**Calculated density and band gap of crystals of space group R-3m that contain tellurium**

This table covers 9 crystals of space group R-3m that contain tellurium. For each crystal it gives the density and band gap. The values come from calculations with r2SCAN, run in VASP.

```
crystal,density (g/cm³),band gap (eV)
Pt3Te4,10.6,0.00
BiTe,8.4,0.00
Te,6.5,0.00
LaCuTe2,6.5,1.02
As2Te,6.4,0.00
GeSnTe2,6.3,0.25
ScAgTe2,6.3,0.61
Sr2TeSe,4.6,2.18
SrCaTe2,4.5,2.03
```

As a rule, a larger band gap goes with a lower density in this table. LaCuTe2 and GeSnTe2 form an exception. LaCuTe2 has the larger band gap of the two, with 1.02 eV against 0.25 eV. Its density, however, is higher, with 6.5 g/cm³ against 6.3 g/cm³.